For 8 crystals that contain antimony, the table gives the volume per atom, density and bulk modulus as calculated with vdW-DF-cx in SIESTA. Mean atomic mass is fixed by the formula and is not a result of the calculations.

```
crystal,structure,mean atomic mass (u),volume per atom (Å³),density (g/cm³),bulk modulus (GPa)
Li2BiSbO6,R3,44.06,12.259,6.0,72.36
In2SbAs,P4/mmm,106.58,25.901,6.8,59.47
InSb,rock salt,118.29,28.235,7.0,53.48
AlCdSbSe,R3m,85.03,29.203,4.8,51.27
AlGa2Sb3,I-4m2,88.62,29.700,5.0,51.11
In2SbAs,P-4m2,106.58,32.117,5.5,46.81
Sb2Te3,R-3m,125.26,32.736,6.4,46.77
AlTlSb2,P-4m2,118.72,33.601,5.9,41.99
```

Without exception, the order in volume per atom is the reverse of the order in bulk modulus. Li2BiSbO6 has the highest bulk modulus in the table, 72.36 GPa, and AlTlSb2 the lowest bulk modulus, 41.99 GPa.